### Minimum direct gaps for a set of crystals of four elements

For 10 crystals of four elements, the minimum direct gaps were calculated with HSE06+D3(BJ)-ATM using the unnamed code. The results are given below. The crystal structures had been relaxed beforehand with PBE. The mean atomic mass is derived from the formula of each crystal and is not a calculated quantity.

| crystal | minimum direct gap (eV) | mean atomic mass (u) |
|---|---|---|
| ZnCdTeSe (R3m) | 1.54 | 96.1 |
| LaAgSO (P4/nmm) | 2.36 | 73.7 |
| Zn3CdSe2S2 (P3m1) | 1.75 | 66.3 |
| Ba2ScTaO6 (P4/mmm) | 2.63 | 59.7 |
| NaLaZr2O6 (P4/mmm) | 4.88 | 44.0 |
| Y2ScGaN4 (R-3m) | 2.50 | 43.6 |
| YAlGa2N4 (Pm) | 3.22 | 38.9 |
| Y2ScAlN4 (R-3m) | 2.37 | 38.2 |
| LiLaTiO4 (P4/nmm) | 4.04 | 36.8 |
| ScAlGa2N4 (Pm) | 3.80 | 33.4 |

NaLaZr2O6 shows the largest minimum direct gap, 4.88 eV, while ZnCdTeSe shows the smallest minimum direct gap, 1.54 eV. Crystals with a larger minimum direct gap tend to have a lower mean atomic mass. The tendency does not hold for NaLaZr2O6 and Y2ScAlN4. The minimum direct gap of NaLaZr2O6 is larger, 4.88 eV against 2.37 eV, but its mean atomic mass, 44.0 u, is higher than that of Y2ScAlN4, 38.2 u. Crystals that contain lanthanum, 3 in number, average a minimum direct gap of 3.76 eV. The rest average 2.54 eV. LaAgSO and Y2ScAlN4 match closely in minimum direct gap (2.36 eV, 2.37 eV) but not in mean atomic mass (73.7 u, 38.2 u).